## Maximum gap near the Fermi level and distance to the site's neighbours of aluminium-doped crystals

This table holds calculated maximum gap near the Fermi level and distance to the site's neighbours for 10 aluminium-doped crystals. The calculations used r2SCAN and were run in the unnamed plane-wave code.

```
crystal     crystal structure                      defect  max. gap near the Fermi level (eV)  mean distance to neighbours (Å)
ZnGa2O4                spinel  Al-doped, cell of 28 atoms                               3.077                           1.8291
BaZr2SnO6                Pmm2  Al-doped, cell of 40 atoms                               3.042                           1.8306
InAgO2                   R-3m  Al-doped, cell of 28 atoms                               0.877                           1.9525
ZnSnO3                    R3c  Al-doped, cell of 40 atoms                               2.119                           1.9566
Mg3Zn2O5                 R-3m  Al-doped, cell of 40 atoms                               3.000                           1.9670
HfPbO3                    R3c  Al-doped, cell of 30 atoms                               2.066                           2.0071
AgGaS2                  I-42d  Al-doped, cell of 64 atoms                               1.620                           2.2616
Ga2S3                    P6_1  Al-doped, cell of 30 atoms                               2.372                           2.2683
Cd3Hg2SeS4              I-4m2  Al-doped, cell of 30 atoms                               0.449                           2.2862
Si3Ge4Sn                P-43m  Al-doped, cell of 32 atoms                               0.562                           2.4401
```

- Al-doped Si3Ge4Sn has the largest distance to the site's neighbours in the table, at 2.4401 Å. Al-doped ZnGa2O4 has the smallest, at 1.8291 Å.
- A larger distance to the site's neighbours tends to go with a smaller maximum gap near the Fermi level. This is a tendency, not a strict rule.
- Compare Al-doped Ga2S3 with Al-doped InAgO2. The distance to the site's neighbours is 2.2683 Å for Al-doped Ga2S3 and 1.9525 Å for Al-doped InAgO2. The maximum gap near the Fermi level is 2.372 eV for Al-doped Ga2S3 and 0.877 eV for Al-doped InAgO2, so Al-doped Ga2S3 has the larger maximum gap near the Fermi level despite its larger distance to the site's neighbours.
- Of the crystals listed, 6 contain oxygen. Their mean distance to the site's neighbours is 1.9238 Å, against 2.3140 Å for the others.
- With 1.9525 Å and 1.9566 Å, the distances to the site's neighbours of Al-doped InAgO2 and Al-doped ZnSnO3 nearly match. Their maximum gaps near the Fermi level, 0.877 eV and 2.119 eV, do not.